### Computed formation energy, mean nearest-neighbour distance, minimum optical phonon frequency and maximum zone-centre phonon frequency without LO shift of crystals of space group Fm-3m that contain gallium

Below are 6 crystals of space group Fm-3m that contain gallium. For each one, the table shows the formation energy, mean nearest-neighbour distance, minimum optical phonon frequency and maximum zone-centre phonon frequency without LO shift that come out of our SevenNet-l3i5 calculations in SevenNet 0.13.0.

| crystal | formation energy (eV/atom) | mean nearest-neighbour distance (Å) | min. optical phonon at Γ (cm⁻¹) | max. phonon at Γ, no LO shift (cm⁻¹) |
|---|---|---|---|---|
| La2ScGaO6 | -2.9946 | 2.1335 | -235 | 785 |
| GaPb2BiO6 | -1.0859 | 2.1873 | -197 | 694 |
| Ba2TaGaO6 | -2.7095 | 2.1952 | 122 | 737 |
| La2TiGaS6 | -1.3398 | 2.5637 | -167 | 423 |
| Ca3Ga | -0.1468 | 3.3908 | 23 | 176 |
| Sr3Ga | -0.0195 | 3.6505 | 40 | 102 |

If we compare any two crystals, the one with the higher formation energy most often has the lower maximum zone-centre phonon frequency without LO shift. Not every pair follows it. GaPb2BiO6 has a formation energy of -1.0859 eV/atom and La2TiGaS6 one of -1.3398 eV/atom, but the maximum zone-centre phonon frequency without LO shift of GaPb2BiO6 is 694 cm⁻¹, which is higher than the 423 cm⁻¹ of La2TiGaS6. We get a mean formation energy of -2.2633 eV/atom for the 3 crystals that contain oxygen and -0.5020 eV/atom for all the others. Sr3Ga has the highest formation energy in the table, -0.0195 eV/atom, and La2ScGaO6 has the lowest, -2.9946 eV/atom. When a phonon frequency in the table shows up negative, read it as imaginary. An imaginary frequency means the crystal does not stay stable in this form.